Calculated values of band gap, elastic constant C44 and Poisson's ratio are given below for 6 crystals of space group P3m1 that contain iodine. All calculations were performed with PBE+D3(BJ) in GPAW 26.7.0.

\begin{tabular}{lrrr}
\hline
crystal & band gap (eV) & C44 (GPa) & Poisson's ratio \\
\hline
RhAsI & 0.0 & 13 & 0.340 \\
Be2SbI & 0.3 & 14 & 0.201 \\
Be2AsI & 1.2 & 9 & 0.251 \\
ZrPI & 1.4 & 15 & 0.205 \\
HfPI & 1.5 & 14 & 0.205 \\
Be2PI & 1.5 & 10 & 0.247 \\
\hline
\end{tabular}

Crystals with a higher elastic constant C44 mostly have a lower Poisson's ratio. One exception is given by ZrPI and Be2SbI, with values of elastic constant C44 of 15 GPa and 14 GPa and values of Poisson's ratio of 0.205 and 0.201. Here the crystal with the higher elastic constant C44, ZrPI, has the higher Poisson's ratio. The elastic constant C44 ranges from 9 GPa for Be2AsI to 15 GPa for ZrPI.

With PBE+D3(BJ), band gaps are usually obtained smaller than measured.